**Crystals that contain tin compared by volume per atom and effective electron mass**

Calculations with PBE in GPAW 26.7.0 give the volume per atom and effective electron mass shown here. The set holds 14 crystals that contain tin.

<table>
<tr><th>crystal</th><th>volume per atom (Å³)</th><th>electron mass (mₑ)</th></tr>
<tr><td>SnSiO4 (P6_3)</td><td>19.789</td><td>0.58</td></tr>
<tr><td>Si3SnC4 (Amm2)</td><td>11.898</td><td>0.29</td></tr>
<tr><td>Sn3As4 (P-43m)</td><td>28.725</td><td>0.09</td></tr>
<tr><td>SnPb3Te4 (P4/mmm)</td><td>34.595</td><td>0.13</td></tr>
<tr><td>HfGeSn2O8 (Imm2)</td><td>11.924</td><td>0.25</td></tr>
<tr><td>Cs2SnICl5 (I4mm)</td><td>36.991</td><td>0.55</td></tr>
<tr><td>ZnCdSnO4 (Pmc2_1)</td><td>13.341</td><td>0.17</td></tr>
<tr><td>Cs2SnI3Cl3 (Fmm2)</td><td>42.359</td><td>0.42</td></tr>
<tr><td>Si4GeSn (Imm2)</td><td>23.310</td><td>0.25</td></tr>
<tr><td>ZrTiSn2O6 (Pmm2)</td><td>14.359</td><td>0.34</td></tr>
<tr><td>BaTiSnPbO6 (P4_2/mmc)</td><td>13.499</td><td>0.76</td></tr>
<tr><td>LaTaSn2O6 (C2/m)</td><td>15.989</td><td>0.41</td></tr>
<tr><td>Si14GeSn (Amm2)</td><td>21.489</td><td>0.28</td></tr>
<tr><td>ZrTiNi2Sn2 (P-4m2)</td><td>18.445</td><td>0.66</td></tr>
</table>

In this table, volume per atom and effective electron mass show no clear relation. Compare ZnCdSnO4 with BaTiSnPbO6. Their volume per atom values, 13.341 Å³ and 13.499 Å³, nearly match. Their effective electron mass values, 0.17 mₑ and 0.76 mₑ, clearly do not.